Density of states near the Fermi level and surface energy for a set of films that contain tungsten

Table contents: density of states near the Fermi level and surface energy of 8 films that contain tungsten, from PBEsol calculations performed with GPAW 26.7.0.

| crystal | crystal structure | film | DOS within 0.2 eV of the Fermi level (states/eV per atom) | surface energy (J/m²) |
|---|---|---|---|---|
| WMoGe4(110) | Cmme | 6.1 Å | 0.424 | 1.93 |
| TaWSi4(100) | C2/m | 4.0 Å | 0.767 | 2.41 |
| TiRu2W(110) | P4/mmm | 10.4 Å | 0.968 | 2.72 |
| HfWCN(11-20) | P3m1 | 5.9 Å | 0.545 | 3.05 |
| TaWC2(010) | C2/m | 7.8 Å | 0.448 | 3.15 |
| VW(010) | Cmmm | 11.0 Å | 0.875 | 3.18 |
| W4Mo(100) | C2/m | 6.4 Å | 1.016 | 3.95 |
| TiW2(0001) | CdI2 type | 13.7 Å | 0.988 | 3.98 |

A higher surface energy is mostly accompanied by a higher density of states near the Fermi level. TaWC2(010) deviates from this trend: its surface energy (3.15 J/m²) exceeds that of TaWSi4(100) (2.41 J/m²), yet its density of states near the Fermi level (0.448 states/eV per atom) is lower than that of TaWSi4(100) (0.767 states/eV per atom). The surface energy of TiW2(0001), 3.98 J/m², is the maximum of the set. The minimum, 1.93 J/m², belongs to WMoGe4(110). For TaWC2(010) and VW(010), surface energy agrees closely (3.15 J/m² against 3.18 J/m²), but density of states near the Fermi level does not (0.448 states/eV per atom against 0.875 states/eV per atom).